# Crystals that contain arsenic compared by formation energy and volume per atom

Calculated values of formation energy and volume per atom are tabulated for 14 crystals that contain arsenic. The method is PBE and the unnamed program. The mean atomic mass needs no calculation beyond the formula itself.

| crystal | formation energy (eV/atom) | volume per atom (Å³) | mean atomic mass (u) |
|---|---|---|---|
| Sn3As4 (P6_3/m) | 0.15 | 33.7 | 94 |
| GaIn2SbAs2 (I4mm) | 0.05 | 24.4 | 95 |
| GaSb3As4 (R3m) | 0.03 | 35.3 | 92 |
| CsNiAs2Te7 (C2) | -0.12 | 36.2 | 112 |
| Ga3InAsPN2 (Cm) | -0.14 | 17.5 | 57 |
| GaAs (Pa-3) | -0.21 | 21.9 | 72 |
| In4As3P (P-43m) | -0.24 | 28.8 | 89 |
| Ga4As2PN (Cm) | -0.24 | 19.6 | 59 |
| In5As2P3 (Cm) | -0.24 | 27.7 | 82 |
| Ga3InAs4 (P3m1) | -0.29 | 25.2 | 78 |
| GaNi2As (Pmn2_1) | -0.33 | 13.8 | 66 |
| NbAs2 (I4/mmm) | -0.38 | 16.9 | 81 |
| BaPd2As2 (P4/mmm) | -0.77 | 22.5 | 100 |
| TaAsP4O10 (Pc) | -1.65 | 15.1 | 34 |

The largest volume per atom belongs to CsNiAs2Te7 (36.2 Å³) and the smallest to GaNi2As (13.8 Å³). The mean atomic mass and the volume per atom tend to rise together. BaPd2As2 and In4As3P go against this: BaPd2As2 has the higher mean atomic mass (100 u against 89 u), yet its volume per atom is smaller (22.5 Å³ against 28.8 Å³). In5As2P3 (82 u) and NbAs2 (81 u) are close in mean atomic mass. Their volumes per atom, 27.7 Å³ and 16.9 Å³, are not.